Density and volume per atom of crystals of three elements: calculated values

Below, 8 crystals of three elements are listed together with their density and volume per atom, which were obtained from PBE calculations in VASP 6.6.1. The mean atomic mass is included for reference and follows from the formula rather than from the calculations.

```
crystal,structure,density (g/cm³),mean atomic mass (u),volume per atom (Å³)
Be3TeSe2,P6mm,3.2,52,27.2
ScGa2N3,Immm,6.0,38,10.4
ZnBe5Se6,P3m1,4.4,49,18.4
Al3BP4,Amm2,2.4,27,18.5
Al5Co3Ni2,P4/mmm,6.0,43,11.8
Be2CdS2,I4/mmm,2.9,39,22.1
K4CuPb,P6/mmm,3.1,71,38.5
HfTaN3,R3c,10.9,80,12.2
```

The largest volume per atom in the table is found for K4CuPb (38.5 Å³), the smallest for ScGa2N3 (10.4 Å³). Where the volume per atom is larger, the density is mostly lower. One exception is given by Be3TeSe2, whose volume per atom (27.2 Å³) is larger than that of Al3BP4 (18.5 Å³) while its density (3.2 g/cm³) is higher than that of Al3BP4 (2.4 g/cm³). The higher density of Be3TeSe2 compared with Al3BP4 is accounted for by its mean atomic mass of 52 u, against 27 u. As density is mean atomic mass over volume per atom, this difference in mass more than offsets the larger volume per atom of Be3TeSe2.